Crystals of space group Cm: effective hole mass, band gap and effective electron mass

What follows is a table of effective hole mass, band gap and effective electron mass for 10 crystals of space group Cm, computed with PBE in GPAW 26.7.0. Before these runs, all structures were relaxed with r2SCAN. Unlike the other columns, the mean atomic mass follows from the formula alone.

```
crystal      hole mass (mₑ)  band gap (eV)  mean atomic mass (u)  electron mass (mₑ)
ZnCd5Se5S               0.2            0.7                 87.86               0.072
Al3Ga2Sb4As             0.1            0.6                 78.24               0.054
Zn2Cd3HgSe6             0.1            0.4                 95.20               0.047
Zn2CdHgS4               0.3            0.9                 71.50               0.115
ZnCd9Hg2S12             0.3            0.9                 77.62               0.107
Mg3Zn3Se5S              0.4            1.7                 58.00               0.144
AlGa3P2N2               0.5            0.4                 40.76               0.145
Cd4TeSe2S               0.2            0.4                 95.91               0.064
Li2AsPS6                1.1            1.4                 31.21               2.186
GaAl3As4                0.2            1.1                 56.29               0.135
```

By and large, the effective hole mass is larger for crystals whose effective electron mass is larger. Compare GaAl3As4 with ZnCd9Hg2S12: GaAl3As4 has the larger effective electron mass, 0.135 mₑ against 0.107 mₑ, while its effective hole mass of 0.2 mₑ is smaller than the 0.3 mₑ of ZnCd9Hg2S12.